For 14 crystals of space group Pnnm, density and volume per atom were calculated with PBE in the unnamed plane-wave code and are given in the table. The mean atomic mass came from the formula, not from the calculations.

| crystal | density (g/cm³) | mean atomic mass (u) | volume per atom (Å³) |
|---|---|---|---|
| Sr2I | 3.45 | 101 | 48.5 |
| Cs2Ru | 4.98 | 122 | 40.8 |
| Sb2As | 6.23 | 106 | 28.3 |
| Si2I | 3.88 | 61 | 26.1 |
| BBi2 | 9.93 | 143 | 23.9 |
| AuS2 | 6.11 | 87 | 23.7 |
| Ga2S | 4.21 | 57 | 22.5 |
| Si2Se | 3.85 | 45 | 19.4 |
| Hg2O | 11.94 | 139 | 19.3 |
| Pt2As | 15.04 | 155 | 17.1 |
| Cu2Cl | 5.33 | 54 | 16.9 |
| FeS2 | 4.90 | 40 | 13.6 |
| Al2H | 2.54 | 18 | 12.0 |
| CrN2 | 5.30 | 27 | 8.4 |

The highest density was found for Pt2As, at 15.04 g/cm³. The lowest density was that of Al2H, at 2.54 g/cm³. A tendency showed between density and mean atomic mass: the two mostly rose together. CrN2 and Sr2I did not fit the tendency. CrN2 had the higher density, 5.30 g/cm³ against 3.45 g/cm³, and still the lower mean atomic mass, 27 u against 101 u. Density is the mean atomic mass divided by the volume per atom. For Sr2I the volume per atom was 48.5 Å³, against 8.4 Å³ for CrN2, which made Sr2I less dense despite its heavier atoms. The density was almost equal for Cs2Ru and FeS2, at 4.98 g/cm³ and 4.90 g/cm³, while the mean atomic mass differed clearly, at 122 u and 40 u.